# Crystals of two elements: mean nearest-neighbour distance, Fermi velocity and density of states near the Fermi level

Here 8 crystals of two elements are set side by side by their mean nearest-neighbour distance, Fermi velocity and density of states near the Fermi level. Every value was computed with vdW-DF-cx using Quantum ESPRESSO.

```
crystal	structure	mean nearest-neighbour distance (Å)	mean Fermi velocity (×10⁵ m/s)	DOS within 0.2 eV of the Fermi level (states/eV per atom)
CdO	CsCl type	2.5021	1.58	0.3
HgPd3	Cu3Au type	2.8128	3.54	1.0
VB2	P6/mmm	1.9087	4.94	0.4
MoP	WC type	2.4455	6.28	0.4
YGa2	P6/mmm	2.6550	6.37	0.4
MoB2	P6/mmm	1.9598	6.51	0.5
Li3Hg	Cu3Au type	2.9242	8.20	0.4
GaS	rock salt	2.6010	8.83	0.4
```

CdO has the lowest Fermi velocity in the table (1.58 ×10⁵ m/s), and GaS the highest (8.83 ×10⁵ m/s). Knowing the mean nearest-neighbour distance of a crystal here says little about its Fermi velocity, as the two do not follow each other in any clear way.